The table lists the ionisation energy and minimum direct gap of 7 films that contain hydrogen. All values were calculated with PBE in SIESTA. Relaxation of the structures was done earlier, using PBEsol.

```
crystal        crystal structure    film  ionisation energy (eV)  minimum direct gap (eV)
La4H3N3(100)                P2/m  12.0 Å                     3.6                     1.74
LaAlH6(11-20)               R-3m   9.7 Å                     5.1                     2.75
AlHO2(001)                  Pa-3  11.9 Å                     7.0                     4.37
AlH3(11-20)                 R-3c   6.6 Å                     6.2                     2.75
CuH(10-10)              wurtzite   9.8 Å                     4.4                     1.24
K2PtH4(100)               I4/mmm   8.5 Å                     4.7                     2.81
MgZnHF3(110)                Cmcm   9.0 Å                     7.6                     5.59
```

MgZnHF3(110) has the highest ionisation energy in the table, 7.6 eV. The lowest ionisation energy belongs to La4H3N3(100), at 3.6 eV. As a rule here, the ionisation energy is higher in crystals whose minimum direct gap is larger. Not every crystal fits. K2PtH4(100) has the larger minimum direct gap (2.81 eV, against 2.75 eV for AlH3(11-20)) but the lower ionisation energy (4.7 eV, against 6.2 eV).